This table collects calculated values for 8 films that contain tin. The properties shown are electron affinity, ionisation energy and mean nearest-neighbour distance, and every value comes from LDA calculations in SIESTA 5.4.2.

```
crystal          crystal structure    film  electron affinity (eV)  ionisation energy (eV)  mean nearest-neighbour distance (Å)
SnO2(100)                   rutile  11.9 Å                   6.917                   8.156                               2.0473
Cd2SnO4(010)                  Pbam  14.9 Å                   5.502                   6.145                               2.1130
SnS(010)                      Pnma   8.0 Å                   4.203                   5.240                               2.5854
GeSnTeSe(11-20)                R3m   4.2 Å                   4.007                   4.837                               2.6792
GeSn2C(11-20)                  R3m   3.9 Å                   4.198                   4.721                               2.2168
GeSnSe2(110)                Cmc2_1   8.3 Å                   3.918                   4.707                               2.6276
SnPbTeSe(100)               P4/nmm   6.6 Å                   4.329                   4.406                               2.8197
NaSnP(11-20)                P6_3mc   7.7 Å                   2.683                   3.690                               2.6321
```

Comparing any two crystals in the table, the one with the larger mean nearest-neighbour distance will usually have the lower ionisation energy. This is a general pattern rather than a rule without exceptions. GeSnTeSe(11-20) does not follow this pattern. Its mean nearest-neighbour distance of 2.6792 Å is larger than the 2.6276 Å of GeSnSe2(110), yet its ionisation energy, 4.837 eV, is higher than that of GeSnSe2(110) (4.707 eV).